This table contains 8 sheets that contain tin. Their minimum direct gap, effective electron mass and electron affinity were not taken from experiment but calculated with PBEsol in VASP 6.6.1.

```
crystal,minimum direct gap (eV),electron mass (mₑ),electron affinity (eV)
GeSnSb4S8,0.7,0.2,5.10
ZrHfSn2Se8,0.9,0.5,5.23
GeSnS4,1.1,0.4,5.51
Hf2SnS6,1.5,0.5,5.47
Na2SnH6Se6,2.0,0.6,3.46
Sn3SO6,2.3,0.5,3.54
Na2SnH6S6,2.7,1.0,2.95
Na2SnH6O6,4.0,0.6,1.99
```

The minimum direct gap and the effective electron mass largely increase together: the larger the effective electron mass, the larger the minimum direct gap in most cases. Against this tendency, the minimum direct gap of ZrHfSn2Se8 (0.9 eV) is smaller than that of GeSnS4 (1.1 eV), even though the effective electron mass of ZrHfSn2Se8 (0.5 mₑ) is larger than that of GeSnS4 (0.4 mₑ). When the table is divided into the 3 crystals that contain sodium and the rest, mean values of the effective electron mass of 0.7 mₑ and 0.4 mₑ are found.